## Bulk modulus and volume per atom in a set of crystals of space group Amm2

The table below lists bulk modulus and volume per atom for 7 crystals of space group Amm2, calculated with r2SCAN in the unnamed code.

| crystal | bulk modulus (GPa) | volume per atom (Å³) |
|---|---|---|
| CdHg3SeS3 | 56.39 | 26.72 |
| BaSrCu2Ge6 | 68.77 | 20.58 |
| Al4AsP3 | 86.66 | 21.11 |
| Zr2TeSe | 106.37 | 22.14 |
| NbGaPb2O6 | 122.36 | 12.87 |
| TiPN3 | 190.02 | 12.74 |
| V2CrRh5 | 244.84 | 13.44 |

CdHg3SeS3 has the largest volume per atom here, at 26.72 Å³, and TiPN3 the smallest, at 12.74 Å³. In most pairs of crystals, the one with the larger volume per atom has the lower bulk modulus. The tendency does not hold for Zr2TeSe and BaSrCu2Ge6. Although Zr2TeSe has the larger volume per atom, 22.14 Å³ compared with 20.58 Å³, its bulk modulus of 106.37 GPa is higher than the 68.77 GPa of BaSrCu2Ge6.